The Debye temperature and minimum optical phonon frequency given below for 10 crystals that contain chromium were obtained from PET-OMat-S calculations performed with UPET.

```
crystal,elastic Debye temperature (K),min. optical phonon at Γ (cm⁻¹)
TiCrAlC (P-3m1),688.08,97.8
TiCrC2 (R-3m),858.04,138.0
Cr6C5 (C2/m),758.09,174.8
Cr2WMoN4 (Cm),690.90,126.9
HfCrN2 (P-6),487.84,121.7
CrCo2CuO4 (C2/m),433.42,94.6
CrCoB8 (C2/m),1138.39,206.3
ScCr2 (P6_3/mmc),319.58,114.2
TiCrCN (R3m),678.77,137.5
TiCrMoN3 (P3m1),568.84,71.7
```

The values of minimum optical phonon frequency span the interval between 71.7 cm⁻¹, for TiCrMoN3, and 206.3 cm⁻¹, for CrCoB8. Crystals with a higher Debye temperature generally also have a higher minimum optical phonon frequency, although the trend is not without exceptions. The trend does not hold for TiCrMoN3 and ScCr2. The Debye temperature is higher for TiCrMoN3 (568.84 K) than for ScCr2 (319.58 K), but the minimum optical phonon frequency of TiCrMoN3, 71.7 cm⁻¹, is lower than the 114.2 cm⁻¹ of ScCr2.